Computed work function and density of states near the Fermi level of films with (100) faces

We calculated the work function and density of states near the Fermi level of 16 films with (100) faces with rVV10. The calculations were run in VASP, and the results are collected in the table below. The crystal structures were relaxed beforehand with PBEsol, a different method from the one used for the values here.

```
crystal         crystal structure                     film  work function (eV)  DOS within 0.2 eV of the Fermi level (states/eV per atom)
Cu3Se2(100)               P-42_1m                   12.5 Å                5.58                                                      0.679
Ir2Ru5B14(100)                  –  10 Å, Ir at the surface                5.36                                                      0.270
RuB2(100)                       –  10 Å, Ru at the surface                5.19                                                      0.284
CuSe2(100)                   Pnnm                   15.0 Å                5.11                                                      0.449
Ir2RuSi6(100)              I4/mmm                    7.9 Å                5.00                                                      0.433
CoSbS(100)                 Pmn2_1                    9.0 Å                4.95                                                      0.675
TaVP2(100)                   Imm2                    9.6 Å                4.92                                                      0.680
Ni3SiGe2(100)                   –   8 Å, Si at the surface                4.91                                                      0.544
NiGe(100)                       –   8 Å, Ge at the surface                4.77                                                      0.556
TaSiAs(100)                P4/nmm                    7.0 Å                4.68                                                      0.626
MnAlGe(100)                P4/nmm                    7.7 Å                4.65                                                      0.664
CoB(100)                     Pnma                    5.1 Å                4.63                                                      0.804
ThCo2Si2(100)              I4/mmm                    8.0 Å                4.22                                                      0.568
Hf3Ge2(100)                P4/mbm                    3.5 Å                4.12                                                      1.466
Ti2SeS(100)                  Imm2                    4.9 Å                4.10                                                      0.890
Sc3Pb(100)                 I4/mmm                    6.5 Å                3.64                                                      1.794
```

The work function and the density of states near the Fermi level tend to run in opposite directions here. Where the work function is larger, the density of states near the Fermi level is mostly lower. Compare Cu3Se2(100) with Ni3SiGe2(100): the work function of Cu3Se2(100) is larger (5.58 eV against 4.91 eV), while its density of states near the Fermi level is higher (0.679 states/eV per atom against 0.544 states/eV per atom). This runs against the tendency. TaVP2(100) and ThCo2Si2(100) likewise go against the tendency. Of the two, TaVP2(100) has the larger work function (4.92 eV, compared with 4.22 eV for ThCo2Si2(100)), and still its density of states near the Fermi level of 0.680 states/eV per atom is higher than the 0.568 states/eV per atom of ThCo2Si2(100). The work function ranges from 3.64 eV for Sc3Pb(100) to 5.58 eV for Cu3Se2(100).